# Crystals of space group P3m1 that contain selenium compared by densities of states near the Fermi level

This table brings together 11 crystals of space group P3m1 that contain selenium and their densities of states near the Fermi level. The numbers come from PBE calculations run in GPAW. The atomic positions and cell shapes were relaxed in advance, using PBEsol. The mean atomic mass is fixed by the formula, so it is not a calculated result like the rest.

| crystal | DOS within 0.2 eV of the Fermi level (states/eV per atom) | mean atomic mass (u) |
|---|---|---|
| GaAuSe2 | 0.29 | 106 |
| PtTeSe | 0.33 | 134 |
| NiPb2TeSe2 | 0.53 | 126 |
| SnTeSe | 0.49 | 108 |
| AlAuSe2 | 0.25 | 95 |
| CuBiSe2 | 0.43 | 108 |
| Cr3PtTe3Se | 0.58 | 102 |
| Zn3SeC | 0.08 | 57 |
| CrCuTeSe | 0.23 | 81 |
| FePb2TeSe2 | 0.79 | 126 |
| ZnHgSeO | 0.31 | 90 |

The density of states near the Fermi level ranges from 0.08 states/eV per atom for Zn3SeC up to 0.79 states/eV per atom for FePb2TeSe2. If you sort the crystals by mean atomic mass, the density of states near the Fermi level generally climbs along with it, if not at every single step. Not all crystals follow this pattern. The mean atomic mass is higher for PtTeSe (134 u) than for Cr3PtTe3Se (102 u), whereas the density of states near the Fermi level of PtTeSe (0.33 states/eV per atom) is lower than that of Cr3PtTe3Se (0.58 states/eV per atom).